# Table of Poisson's ratio and mean nearest-neighbour distance for crystals of space group R-3c

Calculations with r2SCAN+rVV10 in the unnamed code gave Poisson's ratio and mean nearest-neighbour distance for 6 crystals of space group R-3c, as tabulated below. The mean atomic mass is not a calculated result. It follows from the formula.

```
crystal  Poisson's ratio  mean atomic mass (u)  mean nearest-neighbour distance (Å)
In2S3             0.3530                  65.2                                 2.56
InBO3             0.3098                  34.7                                 1.53
Sc2O3             0.2987                  27.6                                 2.06
GaBO3             0.2699                  25.7                                 1.50
Al2S3             0.2645                  30.0                                 2.37
Al2O3             0.2352                  20.4                                 1.85
```

In most pairs of crystals, the one with the higher mean atomic mass also has the higher Poisson's ratio. Al2S3 and Sc2O3 do not fit this pattern. Mean atomic mass is higher for Al2S3 (30.0 u against 27.6 u), while its Poisson's ratio is lower (0.2645 against 0.2987).